The table below lists the volume per atom and band gap of 9 crystals that contain potassium, as calculated with r2SCAN in the unnamed plane-wave code. The mean atomic mass is not a result of the calculations but follows directly from the chemical formula. The calculations say nothing about whether all of these crystals can be prepared, and some of them have so far existed only on paper.

| crystal | structure | volume per atom (Å³) | mean atomic mass (u) | band gap (eV) |
|---|---|---|---|---|
| K3Au3Bi2 | P-6m2 | 30.0 | 140.8 | 0.00 |
| K3In3Bi2 | P-6m2 | 38.0 | 110.0 | 0.00 |
| K3Ag3Bi2 | P-6m2 | 31.7 | 107.4 | 0.00 |
| KBi4IO6 | P6/mmm | 25.8 | 91.5 | 2.49 |
| K2ZnHgAs2 | P-6m2 | 28.3 | 82.3 | 0.00 |
| K4HfCS6 | Imm2 | 28.9 | 44.9 | 2.20 |
| K2TaNbO6 | P4/mmm | 12.7 | 44.8 | 2.00 |
| KYNiO3 | Imm2 | 12.9 | 39.1 | 0.73 |
| KSi2BO6 | P2_12_12_1 | 12.2 | 20.2 | 6.19 |

As a rule, those crystals whose band gap is larger have a volume per atom that is smaller. Not every crystal fits. KBi4IO6 has a larger band gap than K2TaNbO6 (2.49 eV against 2.00 eV), but a larger volume per atom (25.8 Å³ against 12.7 Å³).